### Crystals that contain oxygen: density, mean nearest-neighbour distance and band gap from calculation

The table below lists the density, mean nearest-neighbour distance and band gap of 8 crystals that contain oxygen, all calculated with PBEsol in VASP.

```
crystal        structure  density (g/cm³)  mean nearest-neighbour distance (Å)  band gap (eV)
Na2PClO8              P3             1.29                               1.6120          0.000
TiSi3O8            P-4m2             1.92                               1.6328          4.234
CdNiO4              Imma             4.44                               1.7397          0.000
ScTlMo2O8          P-3m1             4.40                               1.8851          3.455
CuBiO2            P2_1/m             7.96                               1.9099          0.757
LaNbO4              C2/c             6.04                               1.9737          3.604
Ba2Ca2Zn3HgO8     P4/mmm             6.10                               2.1374          0.000
WMoS3O              Imm2             6.69                               2.2155          0.000
```

At the upper end of the range of mean nearest-neighbour distance lies WMoS3O with 2.2155 Å, and at the lower end Na2PClO8 with 1.6120 Å. There is a general tendency for the mean nearest-neighbour distance to be larger where the density is higher. This does not hold for CuBiO2 compared with Ba2Ca2Zn3HgO8. With a higher density, 7.96 g/cm³ versus 6.10 g/cm³, CuBiO2 nonetheless has a smaller mean nearest-neighbour distance, 1.9099 Å versus 2.1374 Å.